We consider here 16 crystals of space group I-42d, whose density, bulk modulus, Young's modulus and volume per atom were computed with MACE-MPA-0 in MACE 0.3.16 and are listed in the table that follows.

```
crystal    density (g/cm³)  bulk modulus (GPa)  Young's modulus (GPa)  volume per atom (Å³)
CdZnS2                 4.4                  59                   61.9                  23.0
AgBO2                  6.6                 178                  198.2                   9.5
MgCdSe2                4.3                  42                   41.0                  28.6
BeGeN2                 4.8                 198                  347.6                   9.5
GeSe2                  4.4                  18                   27.7                  28.8
GeO2                   3.4                  26                   46.8                  17.1
LiGaS2                 2.8                  46                   60.6                  20.6
SnO2                   3.6                  22                   24.5                  22.9
TiZnN2                 4.8                 150                  148.3                  12.3
CdGeP2                 4.4                  66                   62.4                  23.2
ZrS2                   2.8                  13                   19.9                  30.8
MgGeAs2                4.0                  56                   53.6                  25.6
ZnSnAs2                5.3                  60                   65.5                  26.2
SiSe2                  3.7                  23                   35.8                  27.5
TaNbGa2O8              5.9                 170                  144.7                  12.6
SiO2                   2.1                  25                   64.4                  15.8
```

At 347.6 GPa, the Young's modulus of BeGeN2 is the highest in the table, whereas that of ZrS2, at 19.9 GPa, is the lowest. A higher bulk modulus tends to accompany a higher Young's modulus in this table. Compare MgGeAs2 with SiO2: the bulk modulus is higher for MgGeAs2 (56 GPa, against 25 GPa), whereas the Young's modulus is lower (53.6 GPa, against 64.4 GPa). Down the group, the Young's modulus decreases steadily: SiO2 64.4 GPa, GeO2 46.8 GPa, SnO2 24.5 GPa.